Volume per atom and density were calculated for 10 crystals that contain zirconium with MACE-MPA-0+D3(BJ) in MACE and are collected below. Mean atomic mass is not a calculated result. It follows from the formula.

\begin{tabular}{lrrr}
\hline
crystal & volume per atom (Å³) & mean atomic mass (u) & density (g/cm³) \\
\hline
Zr2TiSe3S3 (P3m1) & 22.1 & 62.60 & 4.711 \\
Zr2Hf3S10 (C2/m) & 21.7 & 69.23 & 5.289 \\
SrZr2PbO6 (Pmm2) & 14.8 & 57.33 & 6.443 \\
SrEuZrHfO6 (F-43m) & 14.2 & 60.53 & 7.065 \\
SrZrO3 (R3c) & 14.2 & 45.37 & 5.304 \\
Sr2ZrTiO6 (Pmm2) & 13.5 & 41.03 & 5.052 \\
Mg4ZrGeO8 (I-4) & 13.2 & 27.79 & 3.502 \\
ZrSiC2 (R3m) & 13.1 & 35.83 & 4.541 \\
ZrTiO4 (I4\_1/amd) & 12.5 & 33.85 & 4.490 \\
ZrHfTi2O8 (I-4) & 10.8 & 41.12 & 6.302 \\
\hline
\end{tabular}

The largest volume per atom belongs to Zr2TiSe3S3 (22.1 Å³) and the smallest to ZrHfTi2O8 (10.8 Å³). Crystals with a larger volume per atom mostly have a higher mean atomic mass as well. Counterexample: volume per atom of Mg4ZrGeO8 is larger than that of ZrHfTi2O8 (13.2 Å³, 10.8 Å³), yet the mean atomic mass of Mg4ZrGeO8 is lower (27.79 u, 41.12 u).